**Values of density of states near the Fermi level and defect formation energy calculated for point defects in crystals that contain platinum**

Below are the density of states near the Fermi level and defect formation energy of 15 point defects in crystals that contain platinum, obtained from PBEsol calculations in the unnamed code.

```
crystal       crystal structure                                                                                 defect  DOS within 0.4 eV of the Fermi level (states/eV per atom)  defect formation energy (eV)
Pd2PtIrSi4                   Pm                                                       O interstitial, cell of 33 atoms                                                        0.2                         -0.96
FeNi6Pt                  P4/mmm                            Pt-on-Ni antisite (next to 4 Fe and 8 Ni), cell of 32 atoms                                                        1.2                         -0.19
PdPt3Si3Ge                   Pm                                                    Pt-on-Pd antisite, cell of 32 atoms                                                        0.3                         -0.15
Pt2W                       Immm                                                     Pt-on-W antisite, cell of 27 atoms                                                        0.6                         -0.08
Pt2SiGe                      Pm                                      Ge-on-Si antisite (site 4 of 4), cell of 32 atoms                                                        0.3                          0.46
Fe2Ni3Pt3                  Pmm2                                      Pt-on-Fe antisite (site 2 of 2), cell of 32 atoms                                                        0.9                          0.50
Zn3Al2Pt3                    Pm                                     Pt-on-Al antisite (13-fold site), cell of 32 atoms                                                        0.3                          0.82
Ti3Pd3Pt2Si8                 Pm                       Si vacancy (next to 3 Pd, 2 Pt, 5 Si and 3 Ti), cell of 31 atoms                                                        0.5                          0.95
PdPtSiGe                 Pmc2_1                                                           Ge vacancy, cell of 31 atoms                                                        0.3                          1.06
Pt4Si3Ge                     Pm                                             Pt vacancy (site 1 of 4), cell of 31 atoms                                                        0.3                          1.80
MnPt5P                   P4/mmm                                                       P interstitial, cell of 29 atoms                                                        0.4                          1.87
Fe9CoPt2                   P2/m                                             Fe vacancy (site 6 of 6), cell of 23 atoms                                                        0.9                          1.88
YGa3Pt                    I-4m2                                                     Y-on-Pt antisite, cell of 25 atoms                                                        0.4                          2.44
Al3Pt2                    P-3m1  Al vacancy (11-fold site), −0.8% biaxial strain in the (0001) plane, cell of 29 atoms                                                        0.3                          2.81
Pd5PtSi3                   Amm2                            Pd-on-Si antisite (next to 8 Pd and 1 Pt), cell of 36 atoms                                                        0.3                          2.92
```

Among these crystals, the defect formation energy is highest for the Pd-on-Si antisite in Pd5PtSi3 (2.92 eV) and lowest for the O interstitial in Pd2PtIrSi4 (-0.96 eV). Between the density of states near the Fermi level and the defect formation energy of these crystals there is no clear connection.

All defects are taken as neutral, with energies for atoms exchanged with the pure elements.